**Calculated volume per atom and Young's modulus of crystals of space group R3m**

The table lists 9 crystals of space group R3m with their volume per atom and Young's modulus. All values were calculated with PET-MAD-S 1.6+D3(BJ) in UPET 0.3.1.

| crystal | volume per atom (Å³) | Young's modulus (GPa) |
|---|---|---|
| ScBi2SbTe6 | 33.00 | 47 |
| KLaBrCl3 | 31.03 | 30 |
| MgHgTeSe | 30.54 | 39 |
| BiSb3Te3Se3 | 30.34 | 46 |
| ZnTe | 27.97 | 62 |
| GaInAs2 | 25.25 | 80 |
| GaS | 21.35 | 53 |
| Al7GaP8 | 20.19 | 121 |
| VAlC2 | 11.64 | 178 |

VAlC2 has the highest Young's modulus in the table, 178 GPa. KLaBrCl3 has the lowest, 30 GPa. The table shows a trend. When the Young's modulus is higher, the volume per atom is mostly smaller.

Compare ScBi2SbTe6 and MgHgTeSe: Young's modulus 47 GPa and 39 GPa, volume per atom 33.00 Å³ and 30.54 Å³. Here the crystal with the higher Young's modulus has the larger volume per atom, against the trend. Of the crystals here, 4 contain tellurium. For them the mean Young's modulus is 48 GPa, against 92 GPa for the others.